Table of mean nearest-neighbour distance and surface energy for films that contain oxygen

We calculated the mean nearest-neighbour distance and surface energy of 7 films that contain oxygen with PET-MAD-S 1.6+D3(BJ), using UPET 0.3.1, and collected the results in this table.

```json
[
  {"crystal": "SnO2(001)", "crystal structure": "rutile", "film": "4.8 Å", "mean nearest-neighbour distance (Å)": 1.9578, "surface energy (J/m²)": 2.5},
  {"crystal": "ZrO2(100)", "crystal structure": "Pca2_1", "film": "10.6 Å", "mean nearest-neighbour distance (Å)": 2.0294, "surface energy (J/m²)": 1.7},
  {"crystal": "LaNbO4(101)", "crystal structure": "I4_1/a", "film": "14.6 Å", "mean nearest-neighbour distance (Å)": 1.9489, "surface energy (J/m²)": 1.2},
  {"crystal": "Al2O3(100)", "crystal structure": "C2/m", "film": "11.5 Å", "mean nearest-neighbour distance (Å)": 1.7815, "surface energy (J/m²)": 1.0},
  {"crystal": "MgZn3Hg2O6(100)", "crystal structure": "C2", "film": "5.1 Å", "mean nearest-neighbour distance (Å)": 1.8987, "surface energy (J/m²)": 0.9},
  {"crystal": "GeO2(100)", "crystal structure": "P4_12_12", "film": "5.0 Å", "mean nearest-neighbour distance (Å)": 1.7491, "surface energy (J/m²)": 0.7},
  {"crystal": "KBrO3(11-20)", "crystal structure": "R3m", "film": "8.9 Å", "mean nearest-neighbour distance (Å)": 1.8863, "surface energy (J/m²)": 0.3}
]
```

The mean nearest-neighbour distance ranges from 1.7491 Å for GeO2(100) up to 2.0294 Å for ZrO2(100). There is a general tendency here: the mean nearest-neighbour distance is mostly larger where the surface energy is higher. Not every pair fits. The surface energy of SnO2(001) is higher than that of ZrO2(100) (2.5 J/m² against 1.7 J/m²), and still the mean nearest-neighbour distance of SnO2(001) is smaller (1.9578 Å against 2.0294 Å).